## Band gaps for a set of crystals that contain carbon

For 9 crystals that contain carbon, the band gaps were calculated with LDA using GPAW 26.7.0, and the results are collected in the following table. All calculations start from structures relaxed earlier with PBEsol. Unlike the other columns, the mean atomic mass is not calculated but follows directly from the formula.

| crystal | mean atomic mass (u) | band gap (eV) |
|---|---|---|
| Si3GeC2 (P3m1) | 30.2 | 0.000 |
| TaNbC2 (P-6) | 74.5 | 0.000 |
| HfTaSiC (R3m) | 99.9 | 0.000 |
| Si3Ge2SnC2 (Pmm2) | 46.5 | 0.000 |
| ZrC (P6_3mc) | 51.6 | 0.501 |
| TiSi3C4 (P3m1) | 22.5 | 0.809 |
| Mg2C (antifluorite) | 20.2 | 0.909 |
| Be2C (antifluorite) | 10.0 | 2.033 |
| SiC7 (P-43m) | 14.0 | 2.685 |

In most cases, a crystal with a higher mean atomic mass has a smaller band gap. ZrC and Si3GeC2 run against this tendency: the mean atomic mass of ZrC is higher (51.6 u against 30.2 u), yet its band gap is larger (0.501 eV against 0.000 eV).